Using MACE-MPA-0 in MACE 0.3.16, I worked out the volume per atom and density for 10 crystals that contain strontium, and these calculated values make up the table below. The mean atomic mass in the table is not a calculated result, as it follows directly from the chemical formula. This type of calculation does not establish that every crystal listed can be made. Some of them exist only on paper.

```
crystal,structure,mean atomic mass (u),volume per atom (Å³),density (g/cm³)
Sr3Ca,Cu3Au type,75.7,51.767,2.43
Sr2AuAs,Heusler,111.8,28.308,6.56
SrCd4S5,R-3m,69.8,22.078,5.25
SrTaRu2Si2,P4mm,87.8,19.779,7.37
Ba2SrZr3O9,Cmmm,52.0,15.205,5.68
SrZr3O6,P4/mmm,45.7,14.464,5.25
SrLaCuO4,I4mm,50.6,13.458,6.24
SrCaSn2O6,Pmma,46.1,13.387,5.72
Sr2VInO6,P4/mmm,43.7,13.336,5.44
SrEuTi2O6,P4/mmm,43.1,12.268,5.84
```

The volume per atom is largest for Sr3Ca, at 51.767 Å³, and smallest for SrEuTi2O6, at 12.268 Å³. On the whole, crystals with a higher mean atomic mass also have a larger volume per atom, although the pattern is not perfect. Sr2AuAs and Sr3Ca are a case where the tendency fails, since Sr2AuAs has the higher mean atomic mass (111.8 u compared with 75.7 u) but a volume per atom that is smaller (28.308 Å³ compared with 51.767 Å³). For the 6 crystals that contain oxygen, the average volume per atom comes to 13.686 Å³, against 30.483 Å³ for the remaining crystals.